Calculated product of resistivity and mean free path, bulk modulus, minimum optical phonon frequency and Poisson's ratio for crystals of two elements

The table below lists product of resistivity and mean free path, bulk modulus, minimum optical phonon frequency and Poisson's ratio for 13 crystals of two elements, all calculated with PBEsol in the unnamed code.

```json
[
  {"crystal": "MoP2", "structure": "C2/m", "resistivity × mean free path (×10⁻¹⁶ Ω m²)": 33.28, "bulk modulus (GPa)": 196, "min. optical phonon at Γ (cm⁻¹)": 186, "Poisson's ratio": 0.2340},
  {"crystal": "InNi3", "structure": "I4/mmm", "resistivity × mean free path (×10⁻¹⁶ Ω m²)": 9.18, "bulk modulus (GPa)": 179, "min. optical phonon at Γ (cm⁻¹)": 151, "Poisson's ratio": 0.3555},
  {"crystal": "In2Pd", "structure": "antifluorite", "resistivity × mean free path (×10⁻¹⁶ Ω m²)": 9.12, "bulk modulus (GPa)": 91, "min. optical phonon at Γ (cm⁻¹)": 131, "Poisson's ratio": 0.3633},
  {"crystal": "SrSi2", "structure": "R-3m", "resistivity × mean free path (×10⁻¹⁶ Ω m²)": 42.05, "bulk modulus (GPa)": 60, "min. optical phonon at Γ (cm⁻¹)": 128, "Poisson's ratio": 0.2117},
  {"crystal": "Nb2Mo3", "structure": "I4/mmm", "resistivity × mean free path (×10⁻¹⁶ Ω m²)": 7.89, "bulk modulus (GPa)": 240, "min. optical phonon at Γ (cm⁻¹)": 113, "Poisson's ratio": 0.3236},
  {"crystal": "LaAl2", "structure": "cubic Laves", "resistivity × mean free path (×10⁻¹⁶ Ω m²)": 15.72, "bulk modulus (GPa)": 72, "min. optical phonon at Γ (cm⁻¹)": 105, "Poisson's ratio": 0.2245},
  {"crystal": "Al2Re", "structure": "P6_3/mmc", "resistivity × mean free path (×10⁻¹⁶ Ω m²)": 18.25, "bulk modulus (GPa)": 138, "min. optical phonon at Γ (cm⁻¹)": 103, "Poisson's ratio": 0.3354},
  {"crystal": "TiCu", "structure": "Pmma", "resistivity × mean free path (×10⁻¹⁶ Ω m²)": 7.76, "bulk modulus (GPa)": 141, "min. optical phonon at Γ (cm⁻¹)": 102, "Poisson's ratio": 0.3524},
  {"crystal": "TaCu2", "structure": "P6/mmm", "resistivity × mean free path (×10⁻¹⁶ Ω m²)": 14.42, "bulk modulus (GPa)": 195, "min. optical phonon at Γ (cm⁻¹)": 102, "Poisson's ratio": 0.3010},
  {"crystal": "V2Pd", "structure": "P4/nmm", "resistivity × mean free path (×10⁻¹⁶ Ω m²)": 9.10, "bulk modulus (GPa)": 201, "min. optical phonon at Γ (cm⁻¹)": 89, "Poisson's ratio": 0.3774},
  {"crystal": "TiAg3", "structure": "P4/mmm", "resistivity × mean free path (×10⁻¹⁶ Ω m²)": 8.83, "bulk modulus (GPa)": 122, "min. optical phonon at Γ (cm⁻¹)": 86, "Poisson's ratio": 0.3693},
  {"crystal": "Ag5Sn", "structure": "C2", "resistivity × mean free path (×10⁻¹⁶ Ω m²)": 12.51, "bulk modulus (GPa)": 108, "min. optical phonon at Γ (cm⁻¹)": 70, "Poisson's ratio": 0.3811},
  {"crystal": "Ti2Ta3", "structure": "I4/mmm", "resistivity × mean free path (×10⁻¹⁶ Ω m²)": 4.79, "bulk modulus (GPa)": 161, "min. optical phonon at Γ (cm⁻¹)": 67, "Poisson's ratio": 0.4141}
]
```

The minimum optical phonon frequency of MoP2 is highest in the table at 186 cm⁻¹, while that of Ti2Ta3 is lowest at 67 cm⁻¹. Minimum optical phonon frequency and Poisson's ratio tend to move in opposite directions here: where the minimum optical phonon frequency is higher, the Poisson's ratio is mostly lower. Compare In2Pd with TaCu2: minimum optical phonon frequency is 131 cm⁻¹ and 102 cm⁻¹, Poisson's ratio is 0.3633 and 0.3010. So In2Pd has the higher minimum optical phonon frequency but the higher Poisson's ratio. Same story for InNi3 versus LaAl2. The minimum optical phonon frequency of InNi3 is higher, 151 cm⁻¹ compared with 105 cm⁻¹, but its Poisson's ratio is higher, at 0.3555 against 0.2245 for LaAl2.